This table holds calculated mean nearest-neighbour distance and bulk modulus for 14 crystals of space group Pm-3m. The method is PET-OMat-S, and the program is UPET. Mean atomic mass is given for reference. It is determined by the formula, not computed.

\begin{tabular}{lrrr}
\hline
crystal & mean atomic mass (u) & mean nearest-neighbour distance (Å) & bulk modulus (GPa) \\
\hline
Hg3PbTe4 & 165 & 3.1372 & 41.69 \\
La3InSi & 112 & 3.0898 & 33.22 \\
Ta4PC3 & 99 & 2.3246 & 259.43 \\
La4SeS3 & 91 & 2.9686 & 78.51 \\
TlCo3N & 79 & 2.1061 & 181.22 \\
Sc3PbC & 71 & 2.4705 & 95.70 \\
Sc3TlC & 70 & 2.4666 & 94.04 \\
HoY3N4 & 61 & 2.4484 & 155.95 \\
Y4P3N & 58 & 2.7590 & 90.21 \\
Mn3PdN & 57 & 2.1312 & 157.77 \\
Mn4C & 46 & 2.0450 & 226.01 \\
MgMn3C & 40 & 2.1065 & 120.61 \\
Al4AsP3 & 34 & 2.5691 & 87.96 \\
Mg3ZnN & 30 & 2.3196 & 73.98 \\
\hline
\end{tabular}

The bulk modulus ranges from 33.22 GPa for La3InSi up to 259.43 GPa for Ta4PC3. Crystals with a larger mean nearest-neighbour distance mostly have a lower bulk modulus. Mg3ZnN and Sc3PbC are one counterexample. The mean nearest-neighbour distance of Sc3PbC (2.4705 Å) is larger than that of Mg3ZnN (2.3196 Å), but the bulk modulus of Sc3PbC (95.70 GPa) is higher than that of Mg3ZnN (73.98 GPa). Of the crystals here, 3 contain manganese. The bulk modulus averages 168.13 GPa among them and 108.36 GPa among the rest. Ta4PC3 and Mg3ZnN have nearly the same mean nearest-neighbour distance, 2.3246 Å and 2.3196 Å, but clearly different bulk moduli: 259.43 GPa against 73.98 GPa.